Below are the band gaps of 9 crystals of two elements. The values come from PBEsol0 calculations done in PySCF, not from measurement. We did not relax the structures with the same method: that step was done with r2SCAN+D3(BJ). Unlike the other columns, the mean atomic mass is simply worked out from the formula.

```
crystal,mean atomic mass (u),band gap (eV)
BS (P-3m1),21,3.630
SiS2 (Ibam),31,4.387
BSe (P-3m1),45,3.225
SnS2 (CdI2 type),61,2.824
SnS2 (Ibam),61,3.667
BTe (P-3m1),69,2.769
HfS2 (CdI2 type),81,2.527
InSe (P6_3/mmc),97,1.659
Bi2S3 (R-3m),103,1.901
```

As a rule, the mean atomic mass tends to be lower where the band gap is larger. Compare SnS2 (Ibam) and BSe: SnS2 (Ibam) has a larger band gap, 3.667 eV against 3.225 eV, and still its mean atomic mass of 61 u is higher than the 45 u of BSe. SiS2 has the largest band gap in the table, 4.387 eV, and InSe the smallest, 1.659 eV.